Below are 9 crystals of space group Imm2. For each, effective electron mass, band gap and effective hole mass were calculated with r2SCAN, using GPAW 26.7.0.

| crystal | electron mass (mₑ) | band gap (eV) | hole mass (mₑ) |
|---|---|---|---|
| SrSi6N8 | 1.640 | 3.73 | 1.50 |
| SrGe6N8 | 0.891 | 3.39 | 1.34 |
| MgCd2SeS2 | 0.188 | 2.05 | 0.49 |
| SrSn6N8 | 0.491 | 1.96 | 2.09 |
| Zr2Pb4Sb2O13 | 0.366 | 1.90 | 0.96 |
| AlGaInN3 | 0.176 | 1.60 | 0.43 |
| ZnCd4Se2S3 | 0.131 | 1.20 | 0.36 |
| Cd3TeSeS | 0.101 | 0.94 | 0.25 |
| Cd4HgTe5 | 0.068 | 0.80 | 0.16 |

Crystals with a larger effective electron mass mostly have a larger effective hole mass as well. SrSi6N8 does not follow this. Its effective electron mass is larger than that of SrSn6N8, 1.640 mₑ against 0.491 mₑ. Yet its effective hole mass is smaller: 1.50 mₑ against 2.09 mₑ. Going down the group, the effective hole mass changes direction: SrSi6N8 1.50 mₑ, SrGe6N8 1.34 mₑ, SrSn6N8 2.09 mₑ.